We calculated the longitudinal speed of sound and Young's modulus of 11 crystals that contain gallium with PET-MAD-S 1.6 in UPET, and the results are listed below.

\begin{tabular}{lrr}
\hline
crystal & longitudinal speed of sound (km/s) & Young's modulus (GPa) \\
\hline
Li2AlGaTe4 (I-4) & 3.3 & 37 \\
GaTlAsP (R3m) & 3.9 & 74 \\
Ga2GeTe (I-42d) & 4.2 & 75 \\
Ga6Sb3As2P (Cm) & 4.5 & 89 \\
GaIn3SbP3 (R3m) & 4.5 & 78 \\
GaInAsN (Pm) & 4.8 & 103 \\
Ga3In2As3N2 (C2) & 5.0 & 120 \\
Al2GaAs2P (P1) & 5.7 & 105 \\
GaIn2N3 (Imm2) & 6.0 & 178 \\
Ga2In3N5 (Imm2) & 6.1 & 188 \\
Al2GaAsP2 (I-4m2) & 6.3 & 113 \\
\hline
\end{tabular}

Of all the crystals in the table, Ga2In3N5 has the highest Young's modulus at 188 GPa, while Li2AlGaTe4 has the lowest Young's modulus at 37 GPa. On the whole, crystals with a higher Young's modulus also have a higher longitudinal speed of sound, though not every pair follows this.

GaIn2N3 goes against this: its Young's modulus is higher than that of Al2GaAsP2 (178 GPa against 113 GPa), yet its longitudinal speed of sound is lower (6.0 km/s against 6.3 km/s). The mean Young's modulus is 147 GPa among the 4 crystals that contain nitrogen, compared with 82 GPa among the rest.